This table holds calculated minimum direct gap, effective electron mass and effective hole mass for 7 single layers. The method was r2SCAN+D3(BJ), run in VASP. The structures used here come from an earlier relaxation with PBE+D3(BJ).

```
crystal	minimum direct gap (eV)	electron mass (mₑ)	hole mass (mₑ)
As2Te3	1.01	0.12	0.31
Bi2Sb4Te3Se6	1.31	0.12	1.07
Bi2Se3	1.57	0.13	0.68
AlGaIn2Te2Se2	1.60	0.22	0.25
InTe	2.14	0.35	2.79
SnS2	2.16	0.38	0.46
PbO	2.85	0.33	0.61
```

In minimum direct gap, PbO leads the table with 2.85 eV. As2Te3 comes last with 1.01 eV. The effective electron mass tends to follow the minimum direct gap. It is mostly larger where the minimum direct gap is larger. PbO is an exception. Its minimum direct gap is larger than that of InTe, 2.85 eV against 2.14 eV. Yet its effective electron mass is smaller, 0.33 mₑ against 0.35 mₑ. Split the table in two. The 4 crystals that contain tellurium average 1.52 eV in minimum direct gap. The others average 2.19 eV.